# Mean nearest-neighbour distance and minimum optical phonon frequency for a set of crystals of two elements

Each row gives the calculated mean nearest-neighbour distance and minimum optical phonon frequency of one of 9 crystals of two elements (PET-MAD-S 1.6+D3(BJ), UPET 0.3.1).

| crystal | structure | mean nearest-neighbour distance (Å) | min. optical phonon at Γ (cm⁻¹) |
|---|---|---|---|
| AlSe | C2/m | 2.45 | 112.76 |
| InSe | P6_3/mmc | 2.64 | 17.72 |
| Al4C3 | R-3m | 1.96 | 172.50 |
| ScN | P6_3/mmc | 2.13 | 273.89 |
| MgC2 | C2/m | 1.57 | 165.75 |
| CO2 | P6_222 | 1.38 | −258.89 |
| PtO | P4_2/mmc | 2.04 | 148.77 |
| SiO2 | P6_222 | 1.61 | −85.08 |
| K2Se | antifluorite | 3.29 | 124.13 |

In this table, minimum optical phonon frequency and mean nearest-neighbour distance show no clear relation. Imaginary phonon frequencies appear in the table with a negative sign. Where they occur, the structure is not stable in this form.